## A look at the work function and net spin moment per atom of single layers

For this comparison I took 12 single layers and calculated their work function and net spin moment per atom with r2SCAN, using VASP.

| crystal | work function (eV) | net moment per atom (μB) |
|---|---|---|
| CuCl2 | 6.6 | 0.333 |
| HfVTe2S2 | 5.4 | 0.213 |
| HfVSe2S2 | 6.0 | 0.180 |
| CrS2 | 6.5 | 0.695 |
| NiO | 4.8 | 0.705 |
| FeCl2 | 5.4 | 1.333 |
| VSe2 | 5.3 | 0.359 |
| Zn3FeBr8 | 5.4 | 0.333 |
| VBr3 | 6.0 | 0.500 |
| MnBrO | 6.2 | 1.333 |
| VF3 | 6.3 | 0.500 |
| CrSe2 | 6.1 | 0.769 |

Here the net spin moment per atom and the work function appear to go their own ways.